Table of density of states near the Fermi level, maximum atomic spin moment and surface energy for films with (11-20) faces

The table lists the density of states near the Fermi level, maximum atomic spin moment and surface energy of 7 films with (11-20) faces, calculated with PBE in VASP.

```
crystal        crystal structure   film  DOS within 0.2 eV of the Fermi level (states/eV per atom)  max. spin moment of an atom (μB)  surface energy (J/m²)
LiMnS2(11-20)               R-3m  3.5 Å                                                        0.3                               3.6                  0.335
MgFeB4(11-20)             P6/mmm  7.5 Å                                                        0.4                               2.1                  1.791
TiWCN(11-20)                P3m1  8.7 Å                                                        0.6                               0.3                  3.002
CoCu(11-20)              WC type  8.7 Å                                                        1.0                               1.8                  1.899
FeCoNi(11-20)               P3m1  4.0 Å                                                        1.0                               2.8                  2.072
Ni2H(11-20)                 R-3m  6.4 Å                                                        1.1                               0.5                  1.916
MnCoPb(11-20)           P6_3/mmc  6.7 Å                                                        1.1                               3.6                  0.914
```

A higher surface energy tends to go with a smaller maximum atomic spin moment. Against this, FeCoNi(11-20) has a higher surface energy than CoCu(11-20) (2.072 J/m² against 1.899 J/m²) but a larger maximum atomic spin moment (2.8 μB against 1.8 μB).